**Crystals that contain zinc: calculated elastic constant C33, transverse speed of sound, elastic constant C13 and Fermi velocity**

For this numerical experiment the elastic constant C33, transverse speed of sound, elastic constant C13 and Fermi velocity of 7 crystals that contain zinc were calculated with PBE, using VASP 6.6.1, and the results are collected in the following table.

```
crystal  structure  C33 (GPa)  transverse speed of sound (km/s)  C13 (GPa)  mean Fermi velocity (×10⁵ m/s)
La2ZnAu     P4/mmm         70                              1.59      41.85                            3.34
MgZnTe2     P4/mmm         81                              1.94      32.08                            3.89
Y2ZnPt      P4/mmm        108                              2.11      54.30                            4.56
Ti2Zn       I4/mmm        127                              2.96     106.69                            2.69
Hf2Zn       I4/mmm        137                              2.18      94.98                            3.90
ZnPtSn2      P-3m1        151                              1.49      44.80                            8.59
Ti2ZnPd       P4mm        162                              2.75     114.74                            3.04
```

Crystals with a higher transverse speed of sound tend to have a lower Fermi velocity, although the trend is not strict. One pair that departs from this trend is Y2ZnPt and La2ZnAu. Although the transverse speed of sound of Y2ZnPt is higher (2.11 km/s compared with 1.59 km/s), its Fermi velocity of 4.56 ×10⁵ m/s is higher than the 3.34 ×10⁵ m/s found for La2ZnAu. At the upper end of the Fermi velocity values stands ZnPtSn2 with 8.59 ×10⁵ m/s, and at the lower end stands Ti2Zn with 2.69 ×10⁵ m/s.